We report the band gap and effective hole mass of 11 crystals that contain selenium, calculated at the PBE+D3 level with CP2K 2026.2. The structures used here come from relaxations with PBE+D3(BJ).

```
crystal	structure	band gap (eV)	hole mass (mₑ)
GaInSe2	R3m	0.318	0.1
Sn4Se7S	Pm	0.389	0.6
Al2In4Se3S3	Cm	1.256	1.0
Ga3InSe4	Cm	0.529	0.2
Ga5In3TeSe7	Cm	0.443	0.2
In2SeS	R3m	0.463	0.2
Sb2Se3	Pnma	0.756	0.4
Al3Ga5Se8	P3m1	1.003	0.3
AlGaIn4Se3S3	Cm	1.333	0.4
Ga3InSe4	P3m1	0.508	0.2
GaIn3Se4	Pm	0.330	0.1
```

Crystals with a larger band gap tend to have a larger effective hole mass as well. An exception is Ga3InSe4 (Cm), whose band gap of 0.529 eV exceeds that of Sn4Se7S (0.389 eV), yet whose effective hole mass (0.2 mₑ) is smaller than that of Sn4Se7S (0.6 mₑ). On average, band gap is 1.197 eV for the 3 crystals that contain aluminium and 0.467 eV for the rest.

Measured band gaps are usually larger than those obtained with PBE+D3.